Computed distance to the site's neighbours and change in volume per atom for point defects in crystals that contain zirconium

Calculations with PBEsol in VASP gave the distance to the site's neighbours and change in volume per atom of 6 point defects in crystals that contain zirconium, which are listed in the table.

| crystal | crystal structure | defect | mean distance to neighbours (Å) | change in volume (%) |
|---|---|---|---|---|
| ZrHfSi2O8 | I-4m2 | 16.7% Sb | 1.92 | 4.2 |
| ZrTi2N3 | I4/mmm | Nb-doped, cell of 30 atoms | 2.22 | 0.6 |
| ZrHf7N8 | P-6m2 | 4.17% C | 2.25 | 0.4 |
| ZrZnO3 | R3c | Al-doped, cell of 40 atoms | 1.88 | 0.0 |
| ZrRuP | Pnma | 25% O | 2.63 | -1.5 |
| Zr2N | rutile | 12.5% Nb | 2.18 | -2.2 |

Sorting by the distance to the site's neighbours did not bring the change in volume per atom into any clear order here. Across the table, the distance to the site's neighbours ranged from 1.88 Å for Al-doped ZrZnO3 to 2.63 Å for ZrRuP with 25% O.